Table of lattice parameter a, band gap and density, crystals of space group Imm2 that contain arsenic

This table holds lattice parameter a, band gap and density for 6 crystals of space group Imm2 that contain arsenic, all calculated in CP2K at the optB88-vdW level.

```
crystal       a (Å)  band gap (eV)  density (g/cm³)
Al5As4P      4.0227          1.701              3.4
Al2GaAs3     4.0661          1.175              4.1
Ga5As4P      4.0553          0.164              4.8
AlGa4Sb3As2  4.2992          0.000              4.9
In5As4P      4.3656          0.000              5.1
TiWAs2       3.3794          0.000              9.4
```

In most pairs of crystals, the one with the higher density has the smaller band gap. Down the group, band gap falls at each step: Al5As4P 1.701 eV, Ga5As4P 0.164 eV, In5As4P 0.000 eV. Mean band gap: 0.959 eV for the 3 crystals that contain aluminium, 0.055 eV for the rest.